Crystals of space group R-3m that contain sulfur: calculated elastic constant C13 and mean nearest-neighbour distance

Using UPET 0.3.1 with PET-OMat-S, I obtained elastic constant C13 and mean nearest-neighbour distance for 7 crystals of space group R-3m that contain sulfur. These are listed in the table.

```
crystal	C13 (GPa)	mean nearest-neighbour distance (Å)
Pb5Se4S	36	3.0793
Pb2SeS	38	3.0369
HgPb3S4	42	2.9311
CdPb3S4	43	2.9159
ZnPb3S4	45	2.8545
Hg2SeS	45	2.8298
InAgS2	48	2.7066
```

The mean nearest-neighbour distance and the elastic constant C13 tend to move in opposite directions: a larger mean nearest-neighbour distance usually comes with a lower elastic constant C13.